Computed volume per atom, formation energy and band gap for crystals of space group P4mm that contain oxygen

Below are 9 crystals of space group P4mm that contain oxygen. The volume per atom, formation energy and band gap in the table come from PBE calculations run in the unnamed code.

```
crystal,volume per atom (Å³),formation energy (eV/atom),band gap (eV)
Sr2ZrTiO6,13.52,-3.1750,1.96
Ba2SrTi3O9,12.99,-3.1135,1.86
SrZr2PbO6,14.79,-2.8488,3.03
YbZrWO6,14.03,-2.7915,0.00
HfTi2Sn3O9,14.08,-2.3222,0.97
Sr2NbPbO6,16.05,-2.2784,0.00
Zr2Ge2TeO,18.93,-0.9770,0.00
CoSbO3,11.52,-0.8992,0.00
NiBiSO2,15.49,-0.6680,0.00
```

NiBiSO2 has the highest formation energy in the table at −0.6680 eV/atom, and Sr2ZrTiO6 the lowest formation energy at −3.1750 eV/atom. There is a tendency for the formation energy to be lower where the band gap is larger. SrZr2PbO6 has a larger band gap than Sr2ZrTiO6 (3.03 eV vs. 1.96 eV), yet the formation energy of SrZr2PbO6 is higher: −2.8488 eV/atom vs. −3.1750 eV/atom.

Band gaps from PBE usually fall short of the measured ones. Volumes from PBE usually come out slightly larger than measured ones, which makes the densities slightly too low.